Formation energy, mean nearest-neighbour distance and band gap for a set of crystals of four elements

The table below lists the formation energy, mean nearest-neighbour distance and band gap of 11 crystals of four elements, calculated with PBE+D3 in CP2K.

| crystal | formation energy (eV/atom) | mean nearest-neighbour distance (Å) | band gap (eV) |
|---|---|---|---|
| Si2GeSnO8 (Pmmm) | -1.9892 | 1.836 | 1.9 |
| AlGaInSb3 (Cm) | -0.1616 | 2.708 | 0.2 |
| Li4Te6CO (P-62m) | -0.2265 | 2.390 | 0.0 |
| Ba2Al2HgO6 (R-3m) | -2.1884 | 1.963 | 1.0 |
| KNaAgI3 (Pmm2) | -1.1874 | 3.067 | 2.2 |
| LiH2ClO (Cmcm) | -1.4417 | 1.429 | 5.6 |
| GaHgTeSe (P-6m2) | -0.1659 | 2.593 | 0.0 |
| Al3GaAs2N2 (R3m) | -0.4357 | 2.077 | 0.0 |
| Al2GaAs2P (Cm) | -0.5037 | 2.409 | 1.5 |
| ZnCuSn2O6 (R3) | -1.2287 | 2.061 | 0.0 |
| In3SbAsP (P3m1) | -0.1716 | 2.653 | 0.0 |

Taken as a whole, the table shows a tendency for the formation energy to be higher in crystals whose mean nearest-neighbour distance is larger. KNaAgI3 goes against this trend. Its mean nearest-neighbour distance is larger than that of Li4Te6CO, 3.067 Å against 2.390 Å. Yet its formation energy is lower, -1.1874 eV/atom against -0.2265 eV/atom. The tendency is broken again by Ba2Al2HgO6 and LiH2ClO. With 1.963 Å, the mean nearest-neighbour distance of Ba2Al2HgO6 is larger than the 1.429 Å of LiH2ClO, whereas its formation energy is lower, at -2.1884 eV/atom compared with -1.4417 eV/atom. At 3.067 Å, the mean nearest-neighbour distance of KNaAgI3 is the largest listed here. The smallest value, 1.429 Å, is that of LiH2ClO.